Listed below are the volume per atom and density of states near the Fermi level of 15 crystals that contain gold. None of the values is taken from experiment: each was calculated with PBEsol, with VASP used for the runs.

```
crystal,volume per atom (Å³),DOS within 0.2 eV of the Fermi level (states/eV per atom)
Cs2AuCl4 (I4/mmm),31.820,0.316
Au3BiTe4 (C2/m),26.231,0.356
In2AuSb3 (P-3m1),25.974,0.539
Au2GeS3 (Imm2),21.365,0.249
In2Au3Sn (C2/m),20.850,0.296
Lu4Ag2AuPt (R-3m),20.568,0.528
Zr2Hf2CuAu (C2/m),19.308,0.559
MgAl2AgAu2 (P-3m1),16.541,0.254
TiAlAu (P6_3/mmc),15.926,0.908
VAu2 (Immm),15.889,1.095
CuAuP (P4/nmm),15.546,0.371
VAu4O4 (I-42m),14.875,0.354
Mn2Au (I4/mmm),14.459,0.758
LiAu (CsCl type),14.377,0.253
Cu3Au (P-6m2),13.165,0.317
```

When the volume per atom is compared with the density of states near the Fermi level, no consistent pattern is found for these crystals. Of the crystals listed, Cs2AuCl4 has the largest volume per atom (31.820 Å³), while Cu3Au has the smallest volume per atom (13.165 Å³).